Computed maximum atomic spin moment and density of states near the Fermi level of point defects in crystals that contain nickel

The table below lists the maximum atomic spin moment and density of states near the Fermi level of 12 point defects in crystals that contain nickel, calculated with PBEsol in VASP.

```
crystal      crystal structure                                           defect  max. spin moment of an atom (μB)  DOS within 0.4 eV of the Fermi level (states/eV per atom)
Fe3Ni               Cu3Au type                 B interstitial, cell of 33 atoms                             1.823                                                        1.4
MnNi4Pd2Pt                P4mm                       Ag-doped, cell of 32 atoms                             3.360                                                        1.3
MnFeCo3Ni3                R-3m              Co-on-Fe antisite, cell of 32 atoms                             2.742                                                        1.2
Co5Ni4                  I4/mmm         far pair of Au dopants, cell of 27 atoms                             1.701                                                        1.1
FeCo3Ni3Ge                P4mm                       Mn-doped, cell of 32 atoms                             2.528                                                        1.1
FeNiPt2                 P4/mmm                       Au-doped, cell of 32 atoms                             3.132                                                        1.0
Fe3Ni5PdPt3               Pmmm                                           20% Cu                             3.050                                                        1.0
Fe3Ni8Pt                  Pmmm                                         3.12% Co                             2.894                                                        0.9
FeCoNiPt                  Pmmm                                         12.5% Pd                             2.878                                                        0.8
MnFeNi4Pd2              P4/mmm  25% Cu, +0.5% biaxial strain in the (001) plane                             3.488                                                        0.8
NbCo2Ni                 P4/mmm                                         12.5% Zr                             0.449                                                        0.8
TaAlNiAg                 F-43m                       Mn-doped, cell of 32 atoms                             0.947                                                        0.5
```

Within this table there is no discernible connection between the density of states near the Fermi level and the maximum atomic spin moment.